### Effective electron mass, density and volume per atom for a set of crystals of four elements

Using PBE+D3(BJ) in GPAW, we obtain the effective electron mass, density and volume per atom of 9 crystals of four elements. The table below lists the results.

```
crystal      structure  electron mass (mₑ)  density (g/cm³)  volume per atom (Å³)
Ga7InSe4S4          Cm                0.15              4.6                  23.8
GaInSeS         P6_3mc                0.12              4.9                  25.3
Zr2HfSeS5         P3m1                0.57              5.0                  22.1
In6TeSe2S3          Cm                0.09              5.2                  28.5
GaIn3Se3S         P3m1                0.09              5.2                  27.3
ZrHfSeS3          P3m1                0.51              5.5                  22.3
Mo2TeSeS2         P3m1                0.61              6.6                  19.3
Bi2Sb2Te3S3         Cm                0.14              6.6                  28.5
Bi3SbTe3Se3         Pm                0.11              7.5                  30.2
```

The table shows a general tendency for the effective electron mass to decrease as the volume per atom increases, although not in every case. Bi2Sb2Te3S3 and GaIn3Se3S go against this tendency: Bi2Sb2Te3S3 has the larger volume per atom (28.5 Å³ against 27.3 Å³), yet its effective electron mass is larger (0.14 mₑ against 0.09 mₑ). Splitting the table, we find a mean effective electron mass of 0.11 mₑ for the 4 crystals that contain indium and of 0.39 mₑ for the rest.